**Calculated change in volume per atom, distance to the site's neighbours and maximum gap near the Fermi level of tantalum-doped crystals**

The table lists 6 tantalum-doped crystals with their change in volume per atom, distance to the site's neighbours and maximum gap near the Fermi level, all calculated with PBEsol in VASP 6.6.1.

| crystal | crystal structure | defect | change in volume (%) | mean distance to neighbours (Å) | max. gap near the Fermi level (eV) |
|---|---|---|---|---|---|
| LiNbO3 | R3c | Ta-doped, cell of 40 atoms | 0.01 | 1.9949 | 3.5 |
| Sr2ZrTiO6 | I4/m | Ta-doped, cell of 40 atoms | -0.61 | 1.9957 | 2.7 |
| SiGeO4 | Cmmm | Ta-doped, cell of 24 atoms | 4.22 | 1.9868 | 2.6 |
| ZrTiPb2O6 | I4mm | Ta-doped, cell of 40 atoms | -0.86 | 2.0146 | 2.1 |
| InP | zinc blende | Ta-doped, cell of 32 atoms | -0.44 | 2.4220 | 0.9 |
| ZnO | wurtzite | Ta-doped, cell of 36 atoms | 4.53 | 1.8858 | 0.6 |

The distance to the site's neighbours ranges from 1.8858 Å for Ta-doped ZnO up to 2.4220 Å for Ta-doped InP. Sorting by distance to the site's neighbours roughly sorts by change in volume per atom as well, but in the opposite direction. Ta-doped InP and Ta-doped Sr2ZrTiO6 go the other way. Although the distance to the site's neighbours of Ta-doped InP is larger (2.4220 Å versus 1.9957 Å), its change in volume per atom of -0.44 % is larger than the -0.61 % found for Ta-doped Sr2ZrTiO6. Ta-doped Sr2ZrTiO6 and Ta-doped SiGeO4 have nearly the same distance to the site's neighbours, 1.9957 Å and 1.9868 Å, yet their changes in volume per atom clearly differ: -0.61 % and 4.22 %.